## Computed density, volume per atom and band gap for crystals of space group Fd-3m

Here we summarize TPSS calculations in VASP 6.6.1 of the density, volume per atom and band gap for 10 crystals of space group Fd-3m. Note that the mean atomic mass comes from the formula alone, not from the calculations.

```
crystal  density (g/cm³)  volume per atom (Å³)  band gap (eV)  mean atomic mass (u)
AuPd              15.492                  16.3            0.0                151.69
Nb                 8.281                  18.6            0.0                 92.91
Hf3N4             10.583                  13.3            0.9                 84.50
Sn3N4              7.261                  13.5            0.4                 58.88
SnO2               2.807                  29.7            1.5                 50.24
Ge3N4              6.283                  10.3            1.8                 39.13
GeO2               2.759                  21.0            3.1                 34.88
SiO2               1.932                  17.2            5.8                 20.03
LiAl               1.791                  15.7            0.0                 16.96
CO2                2.283                  10.7            4.0                 14.67
```

Knowing the volume per atom of a crystal here tells you little about its mean atomic mass. In this table, SnO2 has the largest volume per atom, at 29.7 Å³, and Ge3N4 the smallest, at 10.3 Å³.